Volume per atom and density of crystals that contain bromine

The 7 crystals that contain bromine in the table are listed with their volume per atom and density. These were obtained from calculations with PBEsol+D4 in the unnamed plane-wave code. Mean atomic masses are obtained from the formulas, independently of any calculation.

```
crystal                     volume per atom (Å³)  density (g/cm³)  mean atomic mass (u)
TlBr (CsCl type)                           31.46            7.503                   142
CsPbBr3 (cubic perovskite)                 39.84            4.833                   116
CsBr (rock salt)                           45.46            3.887                   106
Cs2AgBiBr6 (Fm-3m)                         34.21            5.155                   106
Ce3CoBr3 (Pm-3m)                           26.75            6.375                   103
AgBr (rock salt)                           22.22            7.016                    94
KBr (rock salt)                            34.23            2.886                    60
```

In most cases, a crystal whose density is higher has a smaller volume per atom. TlBr and Ce3CoBr3 run against this tendency. TlBr has the higher density, 7.503 g/cm³ against 6.375 g/cm³, but its volume per atom, 31.46 Å³, is larger than the 26.75 Å³ of Ce3CoBr3. The higher density of TlBr comes from its heavier atoms (142 u on average, against 103 u for Ce3CoBr3). Its volume per atom is larger, but density is mean atomic mass divided by volume per atom, and here the mass ratio is the greater. The largest volume per atom belongs to CsBr (45.46 Å³), the smallest volume per atom to AgBr (22.22 Å³). Averaged over the 3 crystals that contain caesium, the volume per atom is 39.84 Å³. Averaged over the others, it is 28.66 Å³.